## Table of surface energy, ionisation energy and band gap for films that contain gallium

The surface energy, ionisation energy and band gap listed here for 14 films that contain gallium are calculated values (PBEsol, Quantum ESPRESSO).

| crystal | crystal structure | film | surface energy (J/m²) | ionisation energy (eV) | band gap (eV) |
|---|---|---|---|---|---|
| GaInBAs3(11-20) | P3m1 | 3.9 Å | 0.331 | 5.398 | 1.472 |
| Ga2InP3(010) | Imm2 | 11.8 Å | 0.836 | 5.287 | 0.817 |
| GaN(110) | zinc blende | 11.1 Å | 1.951 | 5.822 | 1.584 |
| Al2GaInS6(010) | Cm | 7.4 Å | 0.553 | 5.419 | 0.710 |
| AlGaAsN(11-20) | R3m | 3.6 Å | 0.276 | 5.650 | 2.121 |
| GaInCu2O4(11-20) | P-3m1 | 7.8 Å | 0.861 | 4.618 | 0.294 |
| AlGa2P3(11-20) | P3m1 | 3.9 Å | 0.742 | 5.744 | 1.901 |
| GaTlAsP(11-20) | P3m1 | 6.1 Å | 0.416 | 5.174 | 0.438 |
| Ga2PN(100) | Pmn2_1 | 7.0 Å | 0.588 | 5.624 | 1.899 |
| GaIn4Sb5(100) | Imm2 | 9.1 Å | 0.446 | 4.575 | 0.678 |
| AlGa4As5(11-20) | R3m | 6.0 Å | 0.759 | 5.091 | 0.170 |
| AlGaO3(0001) | R-3 | 8.8 Å | 1.121 | 6.652 | 3.715 |
| GaInO3(11-20) | R3c | 7.9 Å | 1.279 | 6.945 | 1.452 |
| GaAlAs2(11-20) | R3m | 4.0 Å | 0.613 | 5.431 | 1.663 |

Sorting by band gap roughly sorts by ionisation energy as well, with higher ionisation energies mostly among crystals of larger band gap. The tendency fails for AlGaAsN(11-20) compared with GaInO3(11-20). Its band gap is larger (2.121 eV against 1.452 eV), but its ionisation energy is lower (5.650 eV against 6.945 eV). AlGaO3(0001) has the largest band gap in the table (3.715 eV), and AlGa4As5(11-20) has the smallest band gap (0.170 eV).